## Volume per atom and shortest interatomic distance for crystals that contain vanadium

The following 11 crystals that contain vanadium are listed with their volume per atom and shortest interatomic distance, as calculated in the unnamed plane-wave code with r2SCAN.

```
crystal         structure  volume per atom (Å³)  shortest distance (Å)
VSb           zinc blende                 29.91                   2.69
AlV                  Cmmm                 14.04                   2.64
VSi2               P6_422                 12.51                   2.46
VSi2               P6_222                 12.49                   2.46
V3Ge                Pm-3n                 13.30                   2.37
Tl3VSe4             I-43m                 29.96                   2.28
VN              rock salt                  8.63                   2.05
V2AlC            P6_3/mmc                 11.82                   2.01
CsVO3    cubic perovskite                 12.47                   1.98
V2O3             corundum                 10.00                   1.97
VO2                rutile                  9.72                   1.91
```

As a tendency, volume per atom is larger in crystals whose shortest interatomic distance is larger. VSi2 (P6_422) and Tl3VSe4 depart from this. The shortest interatomic distance of VSi2 (P6_422) is larger (2.46 Å against 2.28 Å), but its volume per atom is smaller (12.51 Å³ against 29.96 Å³). The same departure occurs for VN relative to CsVO3: with shortest interatomic distance at 2.05 Å against 1.98 Å, the volume per atom of VN is smaller, at 8.63 Å³ against 12.47 Å³. Shortest interatomic distance: maximum 2.69 Å (VSb), minimum 1.91 Å (VO2). Crystals that contain oxygen (3 of them) average 1.95 Å in shortest interatomic distance. The remaining crystals average 2.37 Å.